### Computed density and static permittivity of crystals of four elements

Here 14 crystals of four elements are listed with density and static permittivity. These values were calculated in VASP 6.6.1 with PBEsol.

| crystal | structure | density (g/cm³) | static relative permittivity |
|---|---|---|---|
| AlB2BiO6 | C2 | 4.168 | 6.75 |
| Rb2KNaS6 | Cm | 2.689 | 9.74 |
| ZnAlPS | R3m | 3.253 | 9.92 |
| Al5GaAs3P3 | P3m1 | 3.343 | 11.48 |
| Sc2TiSiO7 | Cm | 3.429 | 12.22 |
| BaLuIO2 | Cmcm | 6.481 | 13.25 |
| Mg2ZnCdO4 | R-3m | 5.825 | 16.33 |
| Mg2HfTiO6 | R3 | 5.727 | 16.49 |
| Zr2GeSnO8 | Cmm2 | 5.901 | 32.52 |
| Ba2NbInO6 | Fm-3m | 6.796 | 33.68 |
| Ba2LuTaO6 | Fm-3m | 8.284 | 49.35 |
| LiTa2AgO6 | R3 | 8.326 | 61.29 |
| ScAlBi2O6 | R-3 | 8.056 | 62.99 |
| NbAlPb2O6 | Amm2 | 8.609 | 178.94 |

Of the crystals in the table, NbAlPb2O6 has the highest static permittivity, at 178.94. The lowest static permittivity belongs to AlB2BiO6, at 6.75. A higher density mostly goes with a higher static permittivity. This is a tendency, not a strict rule. One exception is AlB2BiO6. Its density of 4.168 g/cm³ exceeds the 3.253 g/cm³ of ZnAlPS. Its static permittivity, 6.75, is nevertheless lower than the 9.92 of ZnAlPS.